The following effective electron mass, lattice parameter a and lattice parameter b values were obtained from Quantum ESPRESSO calculations with PBEsol. The set comprised 6 crystals of space group Pca2_1.

\begin{tabular}{lrrr}
\hline
crystal & electron mass (mₑ) & a (Å) & b (Å) \\
\hline
HfO2 & 1.854 & 5.223 & 5.02 \\
AlBN2 & 0.660 & 4.792 & 5.92 \\
GaAlN2 & 0.251 & 5.448 & 6.29 \\
IrSbTe & 0.568 & 6.414 & 6.42 \\
InAlN2 & 0.188 & 5.694 & 6.74 \\
ScAlN2 & 0.807 & 5.768 & 7.03 \\
\hline
\end{tabular}

As a rule, where the lattice parameter a was larger, the lattice parameter b was larger too. Against the tendency, HfO2 shows a larger lattice parameter a than AlBN2 (5.223 Å vs. 4.792 Å), while its lattice parameter b is smaller (5.02 Å vs. 5.92 Å). The lattice parameter a was largest for IrSbTe (6.414 Å) and smallest for AlBN2 (4.792 Å).